Calculations with PBE+D3(BJ) in VASP 6.6.1 provided the density and mean nearest-neighbour distance of the 8 crystals that contain selenium in the table. The mean atomic mass in the table is determined by the composition alone and is not an output of the calculations.

```json
[
  {"crystal": "Ti5Se8S2", "structure": "P-3m1", "mean atomic mass (u)": 62.3, "density (g/cm³)": 5.18, "mean nearest-neighbour distance (Å)": 2.5042},
  {"crystal": "NbMo3Se8", "structure": "Imm2", "mean atomic mass (u)": 84.4, "density (g/cm³)": 7.02, "mean nearest-neighbour distance (Å)": 2.5382},
  {"crystal": "NbSe2", "structure": "P-6m2", "mean atomic mass (u)": 83.6, "density (g/cm³)": 6.70, "mean nearest-neighbour distance (Å)": 2.5926},
  {"crystal": "NbMoTe2Se2", "structure": "Pm", "mean atomic mass (u)": 100.3, "density (g/cm³)": 7.29, "mean nearest-neighbour distance (Å)": 2.6239},
  {"crystal": "In2Sb2Te3Se3", "structure": "R3m", "mean atomic mass (u)": 109.3, "density (g/cm³)": 6.46, "mean nearest-neighbour distance (Å)": 2.8888},
  {"crystal": "In3BiTe4Se2", "structure": "Cm", "mean atomic mass (u)": 122.2, "density (g/cm³)": 6.97, "mean nearest-neighbour distance (Å)": 2.9105},
  {"crystal": "Bi4Te3Se2S", "structure": "Pm", "mean atomic mass (u)": 140.9, "density (g/cm³)": 7.68, "mean nearest-neighbour distance (Å)": 2.9173},
  {"crystal": "Sb8Te10SeS", "structure": "P-1", "mean atomic mass (u)": 118.1, "density (g/cm³)": 6.42, "mean nearest-neighbour distance (Å)": 2.9867}
]
```

Sb8Te10SeS has the largest mean nearest-neighbour distance of all entries, 2.9867 Å, while Ti5Se8S2 has the smallest mean nearest-neighbour distance, 2.5042 Å. The mean atomic mass tends to increase with the mean nearest-neighbour distance: crystals whose mean nearest-neighbour distance is larger mostly have a higher mean atomic mass. Compared with NbMo3Se8, NbSe2 has a larger mean nearest-neighbour distance (2.5926 Å against 2.5382 Å) and nevertheless a lower mean atomic mass (83.6 u against 84.4 u).